Using UPET, the surface energy and mean nearest-neighbour distance of 9 films with (010) faces were calculated with PET-OMAD-S. The results are set out in the table below.

| crystal | crystal structure | film | surface energy (J/m²) | mean nearest-neighbour distance (Å) |
|---|---|---|---|---|
| AuSe(010) | C2/m | 5.6 Å | 0.800 | 2.459 |
| TaNbAsP(010) | Imm2 | 5.1 Å | 2.661 | 2.505 |
| Zr5HfN6(010) | C2/m | 9.6 Å | 2.758 | 2.190 |
| HfTa3(010) | Cmmm | 7.1 Å | 2.126 | 2.805 |
| WP2(010) | Cmc2_1 | 22.3 Å | 1.456 | 2.273 |
| HfWO4(010) | Cmmm | 3.5 Å | 1.275 | 1.979 |
| Ge3SnTe4(010) | Cm | 8.4 Å | 0.305 | 2.803 |
| ZrHfTiN3(010) | Imm2 | 6.7 Å | 1.372 | 2.152 |
| PbF2(010) | Pnma | 3.9 Å | 0.219 | 2.312 |

Ordering the crystals by mean nearest-neighbour distance does not bring any evident order to their surface energy.